## Table of density of states near the Fermi level and distance to the site's neighbours for iridium-doped crystals

Below are the density of states near the Fermi level and distance to the site's neighbours of 15 iridium-doped crystals. All values come from PBEsol calculations run in VASP 6.6.1.

\begin{tabular}{lrrrr}
\hline
crystal & crystal structure & defect & DOS within 0.4 eV of the Fermi level (states/eV per atom) & mean distance to neighbours (Å) \\
\hline
AlRu & CsCl type & Ir-doped, cell of 32 atoms & 0.696 & 2.5896 \\
Al5Rh2 & P6\_3/mmc & Ir-doped, cell of 28 atoms & 0.177 & 2.5267 \\
RuO2 & P4\_2/mnm & Ir-doped, cell of 24 atoms & 0.597 & 1.9791 \\
PtRu & P4/mmm & Ir-doped, −1.6\% biaxial strain in the (001) plane, cell of 32 atoms & 1.292 & 2.7108 \\
Co & fcc & Ir-doped, cell of 27 atoms & 1.193 & 2.4995 \\
CoNiSi2 & Pmmm & Ir-doped, −3.6\% biaxial strain in the (100) plane, cell of 32 atoms & 0.506 & 2.6032 \\
In2Pt & antifluorite & Ir-doped, cell of 24 atoms & 0.423 & 2.7314 \\
CuAg & R-3m & Ir-doped, cell of 32 atoms & 0.307 & 2.7218 \\
RuSn2 & I4/mcm & Ir-doped, cell of 24 atoms & 0.622 & 2.8040 \\
ZnPt3 & Cu3Au type & Ir-doped, cell of 32 atoms & 0.753 & 2.7259 \\
NiRuSi2 & P4/mmm & Ir-doped, cell of 32 atoms & 0.375 & 2.6847 \\
CoNi & WC type & Ir-doped, cell of 36 atoms & 1.153 & 2.4957 \\
Rh & fcc & Ir-doped, cell of 27 atoms & 1.345 & 2.6686 \\
Ru & fcc & Ir-doped, cell of 27 atoms & 0.994 & 2.6744 \\
Al3NiPt & P3m1 & Ir-doped, cell of 30 atoms & 0.251 & 2.6059 \\
\hline
\end{tabular}

Sorting the crystals by density of states near the Fermi level reveals no clear pattern in the distance to the site's neighbours. Ir-doped RuSn2 has the largest distance to the site's neighbours, 2.8040 Å, while Ir-doped RuO2 has the smallest, 1.9791 Å.